# Crystals of three elements: minimum direct gaps

The entries in the table are the minimum direct gaps of 9 crystals of three elements, computed with HSE12s in VASP. The atomic positions and cell shapes had already been relaxed with r2SCAN before the present calculations. The mean atomic mass in the table is not a result of the calculations but follows directly from the chemical formula.

```
crystal          structure  minimum direct gap (eV)  mean atomic mass (u)
LiBO2                I-42d                     9.64                 12.44
Ti2N2O              I4/mmm                     2.33                 27.95
AgBO2                I-42d                     3.71                 37.67
CaSnO3                 R-3                     5.35                 41.36
Zr2N2O              I4/mmm                     3.21                 45.29
SrSnO3    cubic perovskite                     4.30                 50.87
Al4SbAs3              Amm2                     1.45                 56.81
SrAg2S2              P-3m1                     1.97                 73.50
SrAg2Te2             P-3m1                     1.80                111.71
```

The minimum direct gap ranges from 1.45 eV for Al4SbAs3 to 9.64 eV for LiBO2. As a rule, though not always, a crystal with a larger minimum direct gap has a lower mean atomic mass.

SrSnO3 and Ti2N2O show that the rule can fail. The minimum direct gap is larger for SrSnO3 (4.30 eV) than for Ti2N2O (2.33 eV), whereas the mean atomic mass is higher for SrSnO3 (50.87 u) than for Ti2N2O (27.95 u). If we separate the 6 crystals that contain oxygen from the others, their mean minimum direct gap is 4.76 eV against 1.74 eV.